Results for crystals that contain tantalum: Young's modulus, elastic constant C13, formation energy and transverse speed of sound

Here are 14 crystals that contain tantalum. For each one we give the Young's modulus, elastic constant C13, formation energy and transverse speed of sound, calculated with SevenNet-l3i5 in SevenNet.

| crystal | structure | Young's modulus (GPa) | C13 (GPa) | formation energy (eV/atom) | transverse speed of sound (km/s) |
|---|---|---|---|---|---|
| Ba3Ti2TaO9 | P4/mmm | 212 | 83 | -3.046 | 3.5 |
| Sr2TaAlO6 | P4/mcc | 238 | 114 | -3.029 | 3.8 |
| LaTa2CuO7 | I-4m2 | 140 | 78 | -2.645 | 2.7 |
| Li2TaNbO6 | P4/m | 228 | 48 | -2.497 | 4.1 |
| TaNbN2 | P321 | 316 | 161 | -1.135 | 3.4 |
| TaVN2 | P-6m2 | 255 | 248 | -0.974 | 2.9 |
| Ta2NbCN2 | P3m1 | 411 | 182 | -0.792 | 3.6 |
| Ta5Al2C3 | R-3m | 205 | 150 | -0.595 | 2.5 |
| TaCrN2 | P-3m1 | 339 | 141 | -0.571 | 3.5 |
| Ta3NbIr4 | I4/mmm | 170 | 245 | -0.551 | 1.8 |
| Ta3Co3SiGe2 | P-6 | 146 | 166 | -0.449 | 2.1 |
| Ta3Al3C5 | P6_3/mmc | 218 | 135 | -0.360 | 3.0 |
| TaW2N3 | P-3m1 | 201 | 92 | -0.263 | 2.1 |
| TaCrC2 | R-3m | 347 | 217 | -0.225 | 3.5 |

- The highest Young's modulus belongs to Ta2NbCN2 (411 GPa). The lowest Young's modulus belongs to LaTa2CuO7 (140 GPa).
- Compare the Young's modulus with the transverse speed of sound. On the whole, a higher Young's modulus comes with a higher transverse speed of sound.
- TaVN2 and Ba3Ti2TaO9 break the pattern. TaVN2 has the higher Young's modulus, at 255 GPa against 212 GPa. Its transverse speed of sound, 2.9 km/s, is lower than the 3.5 km/s of Ba3Ti2TaO9.
- The same happens with TaCrN2 and Li2TaNbO6. TaCrN2 has a higher Young's modulus than Li2TaNbO6 (339 GPa vs. 228 GPa). But the transverse speed of sound of TaCrN2 is lower: 3.5 km/s vs. 4.1 km/s.
- Among the crystals that contain nitrogen, 5 in all, the mean Young's modulus is 304 GPa. Among the others it is 212 GPa.